Calculated density, volume per atom and band gap for crystals of space group Imm2 that contain phosphorus

rev-vdW-DF2 calculations in CP2K supplied the density, volume per atom and band gap of the 12 crystals of space group Imm2 that contain phosphorus in the following table. The mean atomic mass is fixed by the composition and is not an outcome of the calculations.

| crystal | density (g/cm³) | volume per atom (Å³) | band gap (eV) | mean atomic mass (u) |
|---|---|---|---|---|
| P3N5 | 3.6 | 9.43 | 2.55 | 20 |
| Al2GaAs2P | 3.7 | 22.64 | 1.45 | 51 |
| B3AsP2 | 3.8 | 12.43 | 1.23 | 28 |
| B3As2P | 4.5 | 13.20 | 1.20 | 36 |
| Al3SbAsP | 3.5 | 24.61 | 1.17 | 51 |
| Ga2InP3 | 4.3 | 22.54 | 0.88 | 58 |
| GaIn2P3 | 4.4 | 24.43 | 0.52 | 65 |
| AlIn4AsP4 | 4.4 | 25.78 | 0.46 | 69 |
| AlIn2As2P | 4.6 | 26.23 | 0.28 | 73 |
| Ga3SbAsP | 4.9 | 24.80 | 0.00 | 73 |
| TaNbAsP | 9.4 | 16.80 | 0.00 | 95 |
| In3SbAsP | 5.2 | 30.74 | 0.00 | 95 |

Of the crystals in the table, In3SbAsP has the largest volume per atom, at 30.74 Å³, and P3N5 the smallest, at 9.43 Å³. Sorting the table by mean atomic mass shows the volume per atom increasing for the most part. The tendency fails for TaNbAsP relative to Al3SbAsP: the mean atomic mass is higher for TaNbAsP (95 u, as against 51 u), whereas the volume per atom is smaller (16.80 Å³, as against 24.61 Å³). The 5 crystals that contain indium have a mean volume per atom of 25.94 Å³, the remainder one of 17.70 Å³. Replacing one element by the next member down its group raises the volume per atom each time (Al3SbAsP 24.61 Å³, Ga3SbAsP 24.80 Å³, In3SbAsP 30.74 Å³).